The following table collects the calculated effective electron mass, mean nearest-neighbour distance, effective hole mass and minimum direct gap of 7 crystals that contain selenium. The calculations were carried out in VASP 6.6.1 at the MS-B86bl level.

| crystal | structure | electron mass (mₑ) | mean nearest-neighbour distance (Å) | hole mass (mₑ) | minimum direct gap (eV) |
|---|---|---|---|---|---|
| Zn3Te2Se | Imm2 | 0.098 | 2.5364 | 0.2 | 1.3 |
| Ca3SeS2 | P-3m1 | 0.433 | 2.9156 | 0.6 | 3.4 |
| Sr3SeS2 | P-3m1 | 0.425 | 3.0830 | 0.6 | 3.3 |
| CaSe | CsCl type | 0.466 | 3.1859 | 0.3 | 1.3 |
| Ba3SeS2 | P-3m1 | 0.456 | 3.2598 | 0.7 | 2.7 |
| SrSe | CsCl type | 0.420 | 3.3313 | 0.4 | 1.8 |
| BaSe | CsCl type | 0.369 | 3.4702 | 0.4 | 1.9 |

The effective hole mass ranges from 0.2 mₑ for Zn3Te2Se to 0.7 mₑ for Ba3SeS2. Crystals with a larger minimum direct gap tend to have a larger effective hole mass as well. An exception is Ca3SeS2 compared with Ba3SeS2. Although Ca3SeS2 has the larger minimum direct gap, 3.4 eV against 2.7 eV, its effective hole mass of 0.6 mₑ is smaller than the 0.7 mₑ of Ba3SeS2.